### Properties of crystals of space group Pm that contain selenium: bulk modulus, Young's modulus, formation energy and density

Using MACE, the bulk modulus, Young's modulus, formation energy and density of 7 crystals of space group Pm that contain selenium were calculated with MACE-MPA-0+D3(BJ). The results are tabulated below.

```
crystal         bulk modulus (GPa)  Young's modulus (GPa)  formation energy (eV/atom)  density (g/cm³)
Ba2SeSO6                        51                  64.66                      -2.293              4.6
MgZnCd2Se4                      49                  40.87                      -0.757              4.9
AlGa3In4Se4S4                   28                  45.35                      -0.612              4.6
Ga8Te2Se5S                      34                  49.05                      -0.534              5.0
GeSn3Se3S5                      35                  51.95                      -0.424              5.0
AlGa2In5Te3Se5                  27                  35.93                      -0.420              5.3
Ga2In6Te3Se5                    26                  33.68                      -0.412              5.5
```

Crystals with a higher formation energy mostly have a higher density as well. One exception is given by AlGa3In4Se4S4 and MgZnCd2Se4, with values of formation energy of -0.612 eV/atom and -0.757 eV/atom and values of density of 4.6 g/cm³ and 4.9 g/cm³. Here the crystal with the higher formation energy, AlGa3In4Se4S4, has the lower density.